# Crystals that contain germanium: minimum direct gap, mean nearest-neighbour distance and effective electron mass

I ran r2SCAN calculations in VASP for 13 crystals that contain germanium, and the table collects their minimum direct gap, mean nearest-neighbour distance and effective electron mass.

```
crystal             minimum direct gap (eV)  mean nearest-neighbour distance (Å)  electron mass (mₑ)
GeSn5N8 (F-43m)                       0.807                                 2.06                0.12
ZnCdGe2O6 (R3)                        2.762                                 1.93                0.24
Sr2Ge (Pnma)                          0.666                                 3.21                0.26
Si3Ge2 (Imm2)                         0.591                                 2.38                0.27
Hf3Ge3N8 (Pm)                         1.784                                 1.90                0.30
ZnGeO2 (Cmmm)                         1.054                                 1.96                0.33
GeO2 (P6_3/mmc)                       3.648                                 1.72                0.34
Si6Ge3Sn3N16 (P1)                     3.171                                 1.77                0.34
ZrSi2Ge4SnO16 (Cm)                    2.852                                 1.86                0.35
Si2GeN4 (P2_1/m)                      4.351                                 1.74                0.42
Y3GeN3O2 (Fmm2)                       2.911                                 2.05                0.73
GeSe2 (I-42d)                         2.231                                 2.37                0.74
HfGeO4 (P4/nbm)                       4.663                                 1.85                1.03
```

I see a general tendency for a larger minimum direct gap to go with a smaller mean nearest-neighbour distance. One exception is Y3GeN3O2: its minimum direct gap is larger than that of Hf3Ge3N8 (2.911 eV against 1.784 eV), yet its mean nearest-neighbour distance is larger (2.05 Å against 1.90 Å). I can't tell from these calculations whether all of the crystals can be made. Some of them have so far only been described on paper.